Computed density, volume per atom and shortest interatomic distance for crystals that contain palladium

For 12 crystals that contain palladium, the density, volume per atom and shortest interatomic distance were calculated with PBEsol, using the unnamed plane-wave code, and are collected in the table. No calculation is involved in the mean atomic mass, which is fixed by the formula.

| crystal | structure | mean atomic mass (u) | density (g/cm³) | volume per atom (Å³) | shortest distance (Å) |
|---|---|---|---|---|---|
| Rb2PdP2 | Cmcm | 67.9 | 4.02 | 28.00 | 2.17 |
| BiPd | NiAs type | 157.7 | 11.84 | 22.11 | 2.81 |
| PdSb | NiAs type | 114.1 | 9.39 | 20.18 | 2.74 |
| InPd | CsCl type | 110.6 | 10.73 | 17.11 | 2.81 |
| PdGe | rock salt | 89.5 | 8.82 | 16.86 | 2.56 |
| InPd2 | Pnma | 109.2 | 11.22 | 16.17 | 2.70 |
| Al3Pd2 | P-3m1 | 58.8 | 6.18 | 15.78 | 2.52 |
| TiPd | CsCl type | 77.1 | 8.34 | 15.38 | 2.71 |
| Pd2Ge | P-62m | 95.2 | 10.74 | 14.72 | 2.47 |
| CrPdO2 | R-3m | 47.6 | 7.04 | 11.23 | 1.95 |
| BePd | CsCl type | 57.7 | 8.74 | 10.96 | 2.42 |
| CoPdO2 | R-3m | 49.3 | 8.13 | 10.10 | 1.89 |

In general, the mean atomic mass is higher where the density is higher. One exception is given by CoPdO2 and Rb2PdP2, with values of density of 8.13 g/cm³ and 4.02 g/cm³ and values of mean atomic mass of 49.3 u and 67.9 u. Here the crystal with the higher density, CoPdO2, has the lower mean atomic mass.

Density is mean atomic mass divided by volume per atom. For Rb2PdP2, the volume per atom is 28.00 Å³, against 10.10 Å³ for CoPdO2, and this difference outweighs the heavier atoms of Rb2PdP2. Rb2PdP2 is therefore the less dense. BiPd shows the highest density of the table and Rb2PdP2 the lowest.